Below are rSCAN values of mean nearest-neighbour distance and Fermi velocity for 11 crystals of two elements, obtained with GPAW.

| crystal | structure | mean nearest-neighbour distance (Å) | mean Fermi velocity (×10⁵ m/s) |
|---|---|---|---|
| VPd3 | Cu3Au type | 2.744 | 3.0 |
| BiTe | P6_3/mmc | 3.141 | 4.7 |
| CuO | rock salt | 2.100 | 4.7 |
| BiSb | zinc blende | 3.078 | 5.5 |
| NbS | NiAs type | 2.518 | 5.5 |
| NbC | rock salt | 2.234 | 8.5 |
| Mg2Pt | antifluorite | 2.701 | 10.2 |
| Ga2Pt | antifluorite | 2.567 | 11.4 |
| SiC | WC type | 2.081 | 11.4 |
| In2Pt | antifluorite | 2.771 | 12.0 |
| CdAg | CsCl type | 2.894 | 15.6 |

Mean nearest-neighbour distance and Fermi velocity show no clear relation in this table. The mean nearest-neighbour distance barely separates VPd3 (2.744 Å) from In2Pt (2.771 Å), whereas the Fermi velocity does: 3.0 ×10⁵ m/s against 12.0 ×10⁵ m/s.